The minimum direct gaps shown below were not measured but calculated, with PBE+D3 in VASP 6.6.1, for 7 crystals of three elements. The geometry of each crystal was taken from a previous relaxation, which used PBEsol as its method. The mean atomic mass in the table is not a result of the calculations. It follows directly from the chemical formula.

| crystal | structure | mean atomic mass (u) | minimum direct gap (eV) |
|---|---|---|---|
| Na4LiF5 | R-3m | 19.39 | 6.492 |
| K5Br2Cl3 | R-3m | 46.16 | 4.710 |
| Si2CN4 | Aea2 | 17.74 | 4.406 |
| Al3As2P | P3m1 | 43.63 | 2.158 |
| GaInO3 | R-3 | 46.51 | 1.988 |
| Si2PbC3 | P3m1 | 49.90 | 1.207 |
| RbTlO | P4/nmm | 101.95 | 1.048 |

Reading down the column, we find that the minimum direct gap is largest for Na4LiF5, at 6.492 eV, and smallest for RbTlO, at 1.048 eV. In most cases, the crystal with the higher mean atomic mass of a pair is also the one whose minimum direct gap is smaller, so one property tends to fall as the other rises. An exception can be found in Na4LiF5 and Si2CN4. With 19.39 u, Na4LiF5 has a higher mean atomic mass than Si2CN4 with 17.74 u, yet its minimum direct gap (6.492 eV) is larger than the minimum direct gap of Si2CN4 (4.406 eV). A similar mean atomic mass does not guarantee a similar minimum direct gap, as K5Br2Cl3 and GaInO3 show. With 46.16 u and 46.51 u, their mean atomic mass hardly differs, but the minimum direct gap is 4.710 eV and 1.988 eV respectively.